None of the values in this table are measured. The band gap and effective electron mass of these 6 crystals that contain bismuth come from LDA calculations carried out in SIESTA. The structures used here had already been relaxed with another method, r2SCAN+D3(BJ). The mean atomic mass follows from the formula of each crystal and was not calculated.

```
crystal	band gap (eV)	mean atomic mass (u)	electron mass (mₑ)
BiSbSe3 (C2/m)	0.30	114	0.14
BiI (C2/m)	0.63	168	0.16
AgBiP2Se6 (R-3)	1.25	85	0.21
Bi4Te3S3 (R3m)	0.36	131	0.23
BiSBr (Pnma)	1.77	107	0.36
Hg3Bi2S2Cl8 (C2/m)	2.88	91	1.42
```

Of all the crystals listed, Hg3Bi2S2Cl8 has the largest effective electron mass (1.42 mₑ) and BiSbSe3 the smallest (0.14 mₑ). As a rule, the crystals with a larger effective electron mass also have a larger band gap, though the rule is not strict. Bi4Te3S3 and BiI run against this: Bi4Te3S3 has the larger effective electron mass (0.23 mₑ against 0.16 mₑ), yet its band gap is smaller (0.36 eV against 0.63 eV).